**Point defects in crystals that contain scandium and their substitution energy, density of states near the Fermi level and distance to the site's neighbours**

The numbers below are calculated, not measured. They give substitution energy, density of states near the Fermi level and distance to the site's neighbours for 8 point defects in crystals that contain scandium, from PBEsol runs in VASP.

| crystal | crystal structure | defect | substitution energy (eV) | DOS within 0.4 eV of the Fermi level (states/eV per atom) | mean distance to neighbours (Å) |
|---|---|---|---|---|---|
| ScAl2GaAs4 | I4/mmm | O-doped, cell of 32 atoms | -3.26 | 0.32 | 2.416 |
| ScZr2InN4 | R3m | Al-doped, cell of 32 atoms | -2.32 | 0.21 | 2.171 |
| MgSc2Ga2 | P4/mbm | Al-doped, cell of 30 atoms | -0.36 | 0.66 | 2.830 |
| Mg2Sc | P6_3/mmc | Li-doped, cell of 24 atoms | 0.17 | 1.06 | 3.194 |
| ScNi2 | cubic Laves | Fe-doped, cell of 24 atoms | 0.61 | 0.83 | 2.387 |
| NaMg4Sc | F-43m | Hf-doped, cell of 24 atoms | 1.26 | 0.80 | 3.463 |
| Sc2AlSi2 | P4/mbm | Tl-doped, cell of 30 atoms | 1.27 | 0.39 | 2.732 |
| YSc2N3 | P-3m1 | Al-doped, cell of 24 atoms | 2.51 | 0.04 | 2.211 |

Li-doped Mg2Sc has the highest density of states near the Fermi level, at 1.06 states/eV per atom. Al-doped YSc2N3 has the lowest, at 0.04 states/eV per atom. If you sort by density of states near the Fermi level, the distance to the site's neighbours mostly rises along with it. A higher density of states near the Fermi level tends to mean a larger distance to the site's neighbours. Compare Fe-doped ScNi2 with Al-doped MgSc2Ga2. Fe-doped ScNi2 has a higher density of states near the Fermi level (0.83 states/eV per atom against 0.66 states/eV per atom). Its distance to the site's neighbours, though, is smaller: 2.387 Å against 2.830 Å. The mean density of states near the Fermi level is 0.84 states/eV per atom for the 3 crystals that contain magnesium. For all others it is 0.36 states/eV per atom. All defects here are neutral, and the energies refer to exchange of atoms with the pure elements.